Films that contain carbon and their density of states near the Fermi level, work function and surface energy

This table collects density of states near the Fermi level, work function and surface energy for 10 films that contain carbon, each calculated with PBE in Quantum ESPRESSO.

| crystal | crystal structure | film | DOS within 0.2 eV of the Fermi level (states/eV per atom) | work function (eV) | surface energy (J/m²) |
|---|---|---|---|---|---|
| GeSnC2(11-20) | R3m | 5.1 Å | 0.278 | 4.40 | 0.6 |
| Ti6CN5(001) | Cmmm | 6.4 Å | 0.403 | 2.92 | 1.2 |
| HfTi2CN2(110) | I4/mmm | 4.4 Å | 0.492 | 2.74 | 1.4 |
| TaC(001) | rock salt | 11.2 Å | 0.333 | 3.60 | 1.6 |
| Hf4CN(100) | Cmmm | 15.2 Å | 0.600 | 3.62 | 2.3 |
| TaNb2C3(001) | Immm | 14.3 Å | 0.409 | 3.84 | 3.0 |
| Nb2C(10-10) | CdI2 type | 16.3 Å | 0.630 | 3.27 | 3.0 |
| Zr2CN(10-10) | R-3m | 4.7 Å | 0.557 | 4.09 | 3.1 |
| ZrNb3C4(11-20) | R-3m | 4.8 Å | 0.607 | 3.78 | 3.2 |
| NbVC2(10-10) | R-3m | 4.4 Å | 0.529 | 4.40 | 3.3 |

The highest density of states near the Fermi level in the table belongs to Nb2C(10-10), at 0.630 states/eV per atom, and the lowest to GeSnC2(11-20), at 0.278 states/eV per atom. As a rule, the entries with a higher density of states near the Fermi level are also those with a higher surface energy. Nb2C(10-10) and NbVC2(10-10) go against this: Nb2C(10-10) has the higher density of states near the Fermi level of the two (0.630 states/eV per atom against 0.529 states/eV per atom), yet its surface energy is lower, 3.0 J/m² against 3.3 J/m². Ti6CN5(001) and TaNb2C3(001) have nearly the same density of states near the Fermi level, 0.403 states/eV per atom and 0.409 states/eV per atom, but clearly different surface energies, 1.2 J/m² and 3.0 J/m².